Please find below the Debye temperature, bulk modulus and minimum direct gap of 8 crystals of four elements, which I calculated with PBE+D3(BJ) in the unnamed code.

| crystal | structure | elastic Debye temperature (K) | bulk modulus (GPa) | minimum direct gap (eV) |
|---|---|---|---|---|
| SrHgPBr | Pmm2 | 162.8 | 24 | 0.9 |
| Al2PBrCl2 | P2/m | 191.8 | 14 | 1.9 |
| Li3AgAuH5 | Imm2 | 269.8 | 42 | 1.2 |
| ScInCS | P3m1 | 276.4 | 62 | 1.1 |
| Ba2LaNbO6 | C2/m | 347.6 | 124 | 3.3 |
| Ba2ScNbO6 | Fm-3m | 545.0 | 152 | 2.8 |
| Ba2NbAlO6 | Fm-3m | 560.6 | 166 | 3.1 |
| Mg2SiSnO6 | R3 | 683.4 | 165 | 3.6 |

The Debye temperature ranges from 162.8 K for SrHgPBr to 683.4 K for Mg2SiSnO6. Crystals with a higher Debye temperature tend, on the whole, to have a higher bulk modulus as well. This does not hold for Al2PBrCl2 and SrHgPBr. The Debye temperature of Al2PBrCl2 is higher, at 191.8 K against 162.8 K, but its bulk modulus is lower, at 14 GPa against 24 GPa. Averaged over the 4 crystals that contain oxygen, the Debye temperature is 534.1 K. For the remaining crystals it is 225.2 K.